# Reading a table of layer spacing, mean nearest-neighbour distance and energy above the bulk for sheets that contain copper

Here we look at 8 sheets that contain copper. For each one, the layer spacing, mean nearest-neighbour distance and energy above the bulk were computed with r2SCAN+D3(BJ), using the unnamed code, and the results are collected in the table.

| crystal | form | layer spacing (Å) | mean nearest-neighbour distance (Å) | energy above the bulk (J/m²) |
|---|---|---|---|---|
| CuCl2 | 4 layers | 5.750 | 2.2770 | 0.2 |
| Ca2CuBr2O2 | 2 layers | 8.620 | 2.3751 | 0.3 |
| CuSnO2 | 3 layers | 4.496 | 1.9969 | 0.3 |
| Cu2WS4 | 2 layers | 5.203 | 2.2505 | 0.3 |
| CuTe | 4 layers | 7.029 | 2.5830 | 0.4 |
| Cu2WP2Cl2 | 3 layers | 5.204 | 2.2652 | 0.4 |
| Cu2SO4 | 3 layers | 3.634 | 1.5951 | 0.6 |
| Cu2Bi2SeSO2 | 2 layers | 8.862 | 2.3184 | 2.6 |

For layer spacing, the table runs from 3.634 Å for Cu2SO4 up to 8.862 Å for Cu2Bi2SeSO2. In this table, layer spacing and mean nearest-neighbour distance tend to move in the same direction, with a larger layer spacing in most cases pairing with a larger mean nearest-neighbour distance. Cu2Bi2SeSO2 and CuTe run against this tendency. Cu2Bi2SeSO2 has the larger layer spacing of the two (8.862 Å and 7.029 Å), while its mean nearest-neighbour distance is smaller (2.3184 Å and 2.5830 Å).